Calculations with PBE in VASP 6.6.1 give the change in volume per atom and density of states near the Fermi level shown here. The set holds 14 palladium-doped crystals.

```
crystal     crystal structure                      defect  change in volume (%)  DOS within 0.4 eV of the Fermi level (states/eV per atom)
Ni3PtSi8               P4/mmm  Pd-doped, cell of 24 atoms                 2.572                                                       0.31
NiRu                     R-3m  Pd-doped, cell of 32 atoms                 1.017                                                       1.48
NiSi2                fluorite  Pd-doped, cell of 24 atoms                 2.857                                                       0.31
Cu                        fcc  Pd-doped, cell of 27 atoms                 1.276                                                       0.28
Ni7Pt                   Fm-3m  Pd-doped, cell of 32 atoms                 1.133                                                       1.55
TiAl4Cu                 I-4m2  Pd-doped, cell of 24 atoms                 0.477                                                       0.42
Ir                        fcc  Pd-doped, cell of 27 atoms                 0.153                                                       0.99
Al6Cu2Ru                P-3m1  Pd-doped, cell of 36 atoms                 0.170                                                       0.36
Ti3Ir                   Pm-3n  Pd-doped, cell of 32 atoms                 0.370                                                       1.33
MgIn3Pt2                  R3m  Pd-doped, cell of 24 atoms                 0.049                                                       0.38
SrAuSi3                  I4mm  Pd-doped, cell of 25 atoms                -0.919                                                       0.31
Ti3NiCu2S8               R-3m  Pd-doped, cell of 28 atoms                 0.793                                                       0.43
Ti2Al3Ru3               P-4m2  Pd-doped, cell of 32 atoms                 0.546                                                       0.65
CoSi2                fluorite  Pd-doped, cell of 24 atoms                 2.765                                                       0.32
```

Compare the two ends. Pd-doped Ni7Pt shows the highest density of states near the Fermi level, 1.55 states/eV per atom. Pd-doped Cu shows the lowest density of states near the Fermi level, 0.28 states/eV per atom. No clear link between change in volume per atom and density of states near the Fermi level appears here. Split the table in two. The 4 crystals that contain silicon average 0.31 states/eV per atom in density of states near the Fermi level, the others 0.79 states/eV per atom.